## Calculated bulk modulus, Young's modulus, effective electron mass and band gap of crystals that contain aluminium

We calculate the bulk modulus, Young's modulus, effective electron mass and band gap of 9 crystals that contain aluminium with PBE in VASP 6.6.1, and the following table reports the results.

| crystal | structure | bulk modulus (GPa) | Young's modulus (GPa) | electron mass (mₑ) | band gap (eV) |
|---|---|---|---|---|---|
| GaAlSb2 | Pmc2_1 | 47 | 71.9 | 0.034 | 0.353 |
| AlGa5As2P4 | P3m1 | 65 | 109.1 | 0.224 | 0.473 |
| AlGa3H12 | R-3m | 32 | 67.0 | 0.328 | 0.742 |
| YAlGa2N4 | P2/m | 163 | 234.0 | 0.154 | 1.008 |
| Al4AsP3 | R3m | 79 | 113.8 | 0.332 | 1.345 |
| AlGa2N3 | P-3m1 | 224 | 377.2 | 0.272 | 1.442 |
| ScAlCu2O4 | P-3m1 | 146 | 145.4 | 0.584 | 1.772 |
| LaYAl2O6 | P4/mmm | 197 | 321.9 | 0.524 | 3.143 |
| Mg4Al6SO12 | I-43m | 101 | 111.0 | 0.392 | 4.083 |

The effective electron mass spans a range from 0.034 mₑ for GaAlSb2 to 0.584 mₑ for ScAlCu2O4. A larger effective electron mass tends to go with a larger band gap in this table. Compare ScAlCu2O4 with Mg4Al6SO12. The effective electron mass of ScAlCu2O4 is larger (0.584 mₑ against 0.392 mₑ), while its band gap is smaller (1.772 eV against 4.083 eV). The mean effective electron mass is 0.500 mₑ among the 3 crystals that contain oxygen and 0.224 mₑ among the others.